### Effective electron mass and mean nearest-neighbour distance of sheets that contain selenium

For 7 sheets that contain selenium, the effective electron mass and mean nearest-neighbour distance were calculated with PBEsol using VASP 6.6.1, and the results are given below.

<table>
<tr><th>crystal</th><th>electron mass (mₑ)</th><th>mean nearest-neighbour distance (Å)</th></tr>
<tr><td>GaIn2Se3</td><td>0.2</td><td>2.54</td></tr>
<tr><td>PdSeO3</td><td>1.8</td><td>1.79</td></tr>
<tr><td>ZrSe2</td><td>0.3</td><td>2.68</td></tr>
<tr><td>GaIn5Se6</td><td>0.2</td><td>2.59</td></tr>
<tr><td>Ge2Bi2Se5</td><td>0.1</td><td>2.81</td></tr>
<tr><td>AgBiP2Se6</td><td>0.2</td><td>2.33</td></tr>
<tr><td>W2Se3O</td><td>0.8</td><td>2.29</td></tr>
</table>

The effective electron mass and the mean nearest-neighbour distance tend to move in opposite directions: a larger effective electron mass usually goes with a smaller mean nearest-neighbour distance. ZrSe2 departs from this pattern relative to GaIn2Se3. Its effective electron mass is larger, 0.3 mₑ against 0.2 mₑ, while its mean nearest-neighbour distance is larger, 2.68 Å against 2.54 Å.